**Table of elastic constant C44 and longitudinal speed of sound for crystals that contain phosphorus**

For 11 crystals that contain phosphorus, the elastic constant C44 and longitudinal speed of sound were computed with PET-OMAD-S using UPET, and the results are collected in the following table.

| crystal | structure | C44 (GPa) | longitudinal speed of sound (km/s) |
|---|---|---|---|
| Al2PN | R-3m | 96.7 | 8.14 |
| Al2SbP | R3m | 28.7 | 5.45 |
| P2Se | I4_1/amd | 67.1 | 6.04 |
| Ga2In3P5 | I-4m2 | 44.4 | 5.04 |
| Ba2PI | R-3m | 16.0 | 3.06 |
| CdGeP2 | I-42d | 43.0 | 5.00 |
| Ga2InP3 | P3m1 | 31.9 | 5.24 |
| Cu3PSe4 | P-43m | 38.4 | 4.44 |
| Al2InP3 | P3m1 | 31.6 | 6.15 |
| SiP2 | Pa-3 | 73.5 | 8.03 |
| Al4AsPN2 | P-42m | 72.5 | 7.85 |

In general, the elastic constant C44 is higher where the longitudinal speed of sound is higher. This does not hold for Al2InP3 compared with Ga2In3P5. With a higher longitudinal speed of sound, 6.15 km/s versus 5.04 km/s, Al2InP3 nonetheless has a lower elastic constant C44, 31.6 GPa versus 44.4 GPa. For Al2SbP and CdGeP2, the tendency is not followed either. Al2SbP is found to have the higher longitudinal speed of sound of the two (5.45 km/s and 5.00 km/s, respectively), whereas the elastic constant C44 calculated for Al2SbP (28.7 GPa) is lower than that calculated for CdGeP2 (43.0 GPa). A comparison of P2Se and Al2InP3 shows that a similar longitudinal speed of sound (6.04 km/s, 6.15 km/s) does not imply a similar elastic constant C44 (67.1 GPa, 31.6 GPa).